This table holds the minimum direct gap, effective hole mass and volume per atom of 10 crystals of space group P3m1. The numbers come from PBE calculations run in VASP. Keep in mind that some of these crystals exist only on paper. Calculations like these cannot tell whether all of them can be made.

| crystal | minimum direct gap (eV) | hole mass (mₑ) | volume per atom (Å³) |
|---|---|---|---|
| Al2InAs3 | 0.641 | 0.14 | 25.440 |
| ZnPb2Te2S | 0.966 | 0.52 | 36.049 |
| Be3Cd3Se2S4 | 0.966 | 0.53 | 20.969 |
| AlGa5In2N8 | 0.526 | 0.55 | 12.655 |
| YAlGa4N6 | 1.780 | 0.61 | 12.574 |
| Sc2GaInN4 | 1.319 | 0.62 | 14.266 |
| ScAlGa4N6 | 2.201 | 0.67 | 12.054 |
| YAl2BN4 | 2.113 | 0.69 | 11.214 |
| SrLiLaHf3O9 | 3.565 | 1.58 | 14.086 |
| Sc5Al3N8 | 3.014 | 6.75 | 13.035 |

SrLiLaHf3O9 has the largest minimum direct gap in the table, with 3.565 eV. AlGa5In2N8 has the smallest minimum direct gap, with 0.526 eV. Crystals with a larger effective hole mass tend to have a larger minimum direct gap as well. Not all crystals follow it. AlGa5In2N8 has a larger effective hole mass than ZnPb2Te2S, 0.55 mₑ versus 0.52 mₑ. Its minimum direct gap, however, is smaller: 0.526 eV versus 0.966 eV. 3 crystals in the table contain indium. Their mean minimum direct gap is 0.829 eV. For the others, the mean is 2.086 eV.